Using SIESTA 5.4.2 with PBEsol, we obtained the mean nearest-neighbour distance, density, effective electron mass and formation energy of 9 crystals that contain gallium, listed in the table below.

```
crystal,mean nearest-neighbour distance (Å),density (g/cm³),electron mass (mₑ),formation energy (eV/atom)
Ga5As4P (R3m),2.4373,4.982,0.04,-0.335
AlGa2As3 (P-4m2),2.4659,4.681,0.06,-0.367
Al3Ga4As7 (R3m),2.4663,4.534,0.06,-0.382
GaInP2 (P-4m2),2.4333,4.434,0.08,-0.270
Ga2O3 (C2/m),1.8784,5.830,0.22,-1.941
ScGaInN3 (Cm),2.0361,5.465,0.26,-0.923
Ga2BAs2P (Imm2),2.1903,4.885,0.31,-0.164
Al2GaAsP2 (P3m1),2.3929,3.349,0.33,-0.478
ScAlGa2O6 (R-3),1.9339,4.942,0.38,-2.590
```

The table shows a tendency for the effective electron mass to drop as the mean nearest-neighbour distance rises. Compare Al2GaAsP2 and Ga2O3: the mean nearest-neighbour distance is 2.3929 Å for Al2GaAsP2 and 1.8784 Å for Ga2O3, while the effective electron mass is 0.33 mₑ and 0.22 mₑ. Against the tendency, the effective electron mass of Al2GaAsP2 is larger. The effective electron mass is largest for ScAlGa2O6 at 0.38 mₑ and smallest for Ga5As4P at 0.04 mₑ.